Listed are 11 films that contain nickel with their work function and density of states near the Fermi level, all computed at the PBE level in SIESTA. Geometries come from a prior relaxation with LDA.

| crystal | crystal structure | film | work function (eV) | DOS within 0.2 eV of the Fermi level (states/eV per atom) |
|---|---|---|---|---|
| NiPtSi2(110) | P4mm | 4.6 Å | 4.8 | 0.239 |
| Ni2SiGe(010) | Pmc2_1 | 16.8 Å | 4.2 | 0.416 |
| CoNiSi4(11-20) | R-3m | 5.6 Å | 4.7 | 0.568 |
| AlNi(10-11) | P6/mmm | 7.6 Å | 4.1 | 0.641 |
| Fe3NiB2(110) | Fmm2 | 3.5 Å | 4.2 | 0.659 |
| MnNiP(010) | Pnma | 3.4 Å | 4.3 | 0.738 |
| TiNiCu(110) | I4mm | 4.3 Å | 4.1 | 0.857 |
| Ta2Ni(101) | I4/mcm | 5.6 Å | 3.7 | 1.038 |
| FeCoNiPt(110) | P4mm | 5.5 Å | 4.7 | 1.082 |
| Fe2CoNi(110) | P4/mmm | 3.4 Å | 4.3 | 1.251 |
| NiRu(100) | C2/m | 8.3 Å | 4.9 | 1.386 |

The work function ranges from 3.7 eV for Ta2Ni(101) to 4.9 eV for NiRu(100). Across these crystals, work function and density of states near the Fermi level vary without a clear connection.